The following values of the minimum direct gaps refer to 11 crystals that contain silicon and were obtained from PBE calculations performed with VASP 6.6.1. All structures used here were previously relaxed with PBEsol. The column giving the mean atomic mass follows from the formula and therefore carries no computational uncertainty.

| crystal | mean atomic mass (u) | minimum direct gap (eV) |
|---|---|---|
| FeSi (P2_13) | 42 | 0.174 |
| Si2Ge (Cm) | 43 | 0.540 |
| SiGe (C2/c) | 50 | 0.669 |
| SiGe (C2/m) | 50 | 0.773 |
| Si7Ge3 (Imm2) | 41 | 0.782 |
| Si9Ge5 (R3m) | 44 | 1.080 |
| TiSiO4 (P2_1) | 23 | 4.130 |
| Si2CN4 (Aea2) | 18 | 4.395 |
| HfSiO4 (P2_1) | 45 | 4.737 |
| HfSiO4 (F-43m) | 45 | 4.800 |
| HfSiO4 (C2/m) | 45 | 4.896 |

At the upper end of the minimum direct gap values stands HfSiO4 (C2/m), with 4.896 eV. At the lower end stands FeSi, with 0.174 eV. The mean atomic mass does not appear to follow the minimum direct gap in any systematic way for the crystals listed here. Averaged over the 4 crystals that contain oxygen, the minimum direct gap is 4.641 eV. For the others it is 1.202 eV.